In the table below, 11 films that contain copper are listed together with their surface energy and mean nearest-neighbour distance, which were calculated with CHGNet 0.3.0 using the chgnet package.

| crystal | crystal structure | film | surface energy (J/m²) | mean nearest-neighbour distance (Å) |
|---|---|---|---|---|
| FeCu(11-20) | R-3m | 6.2 Å | 1.48 | 2.472 |
| NaCu4S4(11-20) | P-3m1 | 3.8 Å | 0.23 | 2.208 |
| Cu2O(111) | Pn-3m | 9.9 Å | 0.50 | 1.841 |
| CuBi(10-10) | NiAs type | 7.5 Å | 0.37 | 2.668 |
| NiCu(11-20) | R-3m | 7.4 Å | 1.59 | 2.442 |
| SrCu2O3(100) | Cmmm | 6.0 Å | 0.60 | 2.012 |
| Hf2NiCu(010) | Amm2 | 4.8 Å | 1.45 | 2.578 |
| InCuO2(11-20) | R-3m | 10.1 Å | 0.49 | 1.910 |
| Al3Cu2(11-20) | P-3m1 | 8.2 Å | 0.73 | 2.513 |
| AlCuTe2(110) | I-42d | 4.2 Å | 0.21 | 2.580 |
| CuPt(10-10) | R-3m | 6.2 Å | 1.18 | 2.594 |

In this set, the surface energy is highest for NiCu(11-20) and lowest for AlCuTe2(110), with values of 1.59 J/m² and 0.21 J/m². Within this table, the mean nearest-neighbour distance gives no clear indication of the surface energy. Although the mean nearest-neighbour distance of Hf2NiCu(010) (2.578 Å) is close to that of AlCuTe2(110) (2.580 Å), their surface energy differs clearly: 1.45 J/m² against 0.21 J/m².